### Minimum direct gaps for a set of crystals of space group Imm2

Listed below are 9 crystals of space group Imm2 with their minimum direct gaps. These are calculated values, obtained with HSE06 in VASP. For the structures themselves, I relied on an earlier relaxation with r2SCAN. I should add that the mean atomic mass comes from the formula, not from the calculations.

```json
[
  {"crystal": "In5AsP3N", "minimum direct gap (eV)": 0.5, "mean atomic mass (u)": 75.6},
  {"crystal": "Ga5Sb3As2", "minimum direct gap (eV)": 0.7, "mean atomic mass (u)": 86.4},
  {"crystal": "Ga3Sb2P", "minimum direct gap (eV)": 0.9, "mean atomic mass (u)": 80.6},
  {"crystal": "ZnCdHgS3", "minimum direct gap (eV)": 1.7, "mean atomic mass (u)": 79.1},
  {"crystal": "GaInCu2O4", "minimum direct gap (eV)": 2.1, "mean atomic mass (u)": 47.0},
  {"crystal": "Al5AsP4", "minimum direct gap (eV)": 2.1, "mean atomic mass (u)": 33.4},
  {"crystal": "ZrHfTiO6", "minimum direct gap (eV)": 3.2, "mean atomic mass (u)": 46.0},
  {"crystal": "Mg3SeS2", "minimum direct gap (eV)": 4.0, "mean atomic mass (u)": 36.0},
  {"crystal": "HfTiPb2O6", "minimum direct gap (eV)": 4.3, "mean atomic mass (u)": 73.7}
]
```

The largest minimum direct gap belongs to HfTiPb2O6 (4.3 eV), and the smallest minimum direct gap to In5AsP3N (0.5 eV). There is a general tendency for the minimum direct gap to be smaller where the mean atomic mass is higher. This does not hold for HfTiPb2O6 and Al5AsP4. The mean atomic mass of HfTiPb2O6 is higher, at 73.7 u against 33.4 u, but its minimum direct gap is larger, at 4.3 eV against 2.1 eV. Taking separately the 3 crystals that contain arsenic, I find a mean minimum direct gap of 1.1 eV, compared with 2.7 eV for the other crystals.